# Computed electron affinity, ionisation energy and minimum direct gap for films that contain titanium

Calculated electron affinity, ionisation energy and minimum direct gap (method PBEsol, code VASP) are tabulated for 11 films that contain titanium. All calculations start from structures previously relaxed with PBE.

```
crystal          crystal structure    film  electron affinity (eV)  ionisation energy (eV)  minimum direct gap (eV)
HfTiO4(100)                 Pmn2_1   3.9 Å                    3.41                     7.6                     4.22
RbNaTiF6(110)                F-43m   9.0 Å                    4.16                     8.3                     4.15
TiO2(010)                     Pnma   5.7 Å                    4.50                     7.8                     3.37
Sr2HfTiO6(100)                I4/m  11.3 Å                    3.21                     6.1                     2.94
SrTiO3(100)                 I4/mcm  11.1 Å                    3.76                     6.2                     2.48
KLaTi2O6(100)                I-42m  11.1 Å                    3.70                     6.0                     2.32
TiCu4S4(001)                 I-42m  21.4 Å                    4.66                     5.6                     1.45
HfTi2Si3C6(010)                 Cm  14.5 Å                    3.75                     4.2                     0.86
TiSiC2(10-10)               P6_3mc  14.0 Å                    4.37                     4.9                     0.51
TiC(110)               zinc blende  10.0 Å                    3.43                     3.7                     0.48
HfTiS4(010)                     Pc  17.9 Å                    5.48                     5.9                     0.45
```

RbNaTiF6(110) has the highest ionisation energy in the table (8.3 eV), and TiC(110) has the lowest ionisation energy (3.7 eV). Crystals with a larger minimum direct gap tend to have a higher ionisation energy as well. The trend does not hold for HfTi2Si3C6(010) compared with HfTiS4(010). With a minimum direct gap of 0.86 eV against 0.45 eV, HfTi2Si3C6(010) still has the lower ionisation energy, 4.2 eV against 5.9 eV. The mean ionisation energy is 4.3 eV for the 3 crystals that contain carbon and 6.7 eV for all others.